The table lists the change in volume per atom and maximum atomic spin moment of 10 point defects in crystals that contain magnesium, as calculated with LDA in VASP.

| crystal | crystal structure | defect | change in volume (%) | max. spin moment of an atom (μB) |
|---|---|---|---|---|
| MgZnSi2O6 | R3 | Sb-doped, cell of 40 atoms | 4.16 | 0.229 |
| Mg2SiGeO6 | R3 | In-doped, cell of 40 atoms | 4.07 | 0.080 |
| Mg2TiGeO6 | R3 | Bi-doped, cell of 40 atoms | 2.75 | 0.184 |
| MgZnO2 | R-3m | Ag-doped, cell of 28 atoms | 2.20 | 0.407 |
| Mg2Zn3O5 | Cm | Ag-doped, cell of 30 atoms | 1.76 | 0.286 |
| Mg2TiO4 | P4_122 | F-doped, cell of 28 atoms | 0.61 | 0.369 |
| MgO | P4_2/mnm | Fe-doped, cell of 32 atoms | 0.06 | 3.440 |
| Mg3Zn5O8 | Amm2 | 10% Ni | -0.31 | 1.482 |
| MgGeN2 | Pna2_1 | Cu-doped, cell of 32 atoms | -0.74 | 0.453 |
| MgCdTe2 | P4/mmm | V-doped, cell of 32 atoms | -1.20 | 1.980 |

Where the maximum atomic spin moment is larger, the change in volume per atom is usually smaller. An exception is seen for Fe-doped MgO and Cu-doped MgGeN2: Fe-doped MgO has the larger maximum atomic spin moment of the two (3.440 μB against 0.453 μB), yet its change in volume per atom is larger (0.06 % against -0.74 %).